# Table of elastic constant C12, elastic constant C13 and shear modulus for crystals that contain aluminium

For 9 crystals that contain aluminium, we worked out the elastic constant C12, elastic constant C13 and shear modulus. The method was PBEsol, and the program was GPAW. The table shows the values. The mean atomic mass is not a calculated result. It follows from the formula.

| crystal | structure | mean atomic mass (u) | C12 (GPa) | C13 (GPa) | shear modulus (GPa) |
|---|---|---|---|---|---|
| NbAl2 | P6/mmm | 49 | 125.8 | 81.50 | 63.08 |
| MnAl2Mo3 | P4mm | 66 | 124.2 | 154.61 | 100.01 |
| AlNiRh | P3m1 | 63 | 123.5 | 113.82 | 88.85 |
| Al3SbP2 | P3m1 | 44 | 45.4 | 39.04 | 38.23 |
| AlGaSbAs | P3m1 | 73 | 41.7 | 29.47 | 34.03 |
| Al2Ir | P4/mmm | 82 | 41.7 | 84.82 | 75.40 |
| Al2SbAs | P3m1 | 63 | 41.6 | 31.23 | 32.09 |
| AlIn2P3 | I-4m2 | 58 | 34.5 | 58.02 | 36.23 |
| Al3SbAs2 | I-4m2 | 59 | 27.8 | 49.28 | 34.99 |

Of all the crystals, MnAl2Mo3 has the highest elastic constant C13 (154.61 GPa). AlGaSbAs has the lowest elastic constant C13 (29.47 GPa). The elastic constant C13 and the shear modulus tend to rise together. A crystal with a higher elastic constant C13 usually has a higher shear modulus too. Al2SbAs does not fit the trend when compared with AlGaSbAs. It has the higher elastic constant C13 of the two (31.23 GPa and 29.47 GPa). However, its shear modulus is lower (32.09 GPa and 34.03 GPa). Taking only the 4 crystals that contain antimony, the mean elastic constant C13 is 37.26 GPa. Taking all the others, it is 98.55 GPa.